All 10 crystals that contain bismuth in the table were run with SevenNet-l3i5 in SevenNet 0.13.0, and the columns give elastic constant C44 and volume per atom.

```
crystal,structure,C44 (GPa),volume per atom (Å³)
InCoAu2Bi,P3m1,8,22.884
Ag3Bi2SbSe6,P-3m1,16,24.976
GaCu2Bi,P-6m2,23,18.977
Sc6BiSb,P-6m2,23,23.276
CdBiO3,R3,26,15.149
Fe2BiP,P-6m2,35,16.063
LaSc2BiO6,P3m1,45,13.956
NbCu2BiO6,R-3,47,13.067
LuScBi2O6,P3m1,56,13.919
LaAl2BiO6,Fm-3m,134,10.998
```

Mostly, the crystals with a higher elastic constant C44 show a smaller volume per atom. Not every crystal follows the trend. For Ag3Bi2SbSe6 the elastic constant C44 is 16 GPa, higher than the 8 GPa of InCoAu2Bi, and still its volume per atom (24.976 Å³) is larger than that of InCoAu2Bi (22.884 Å³). For LaAl2BiO6 the volume per atom is 10.998 Å³, the smallest in the set, whereas Ag3Bi2SbSe6 reaches 24.976 Å³, the largest. For the 5 entries that contain oxygen, the mean volume per atom comes to 13.418 Å³. The remaining crystals average 21.235 Å³.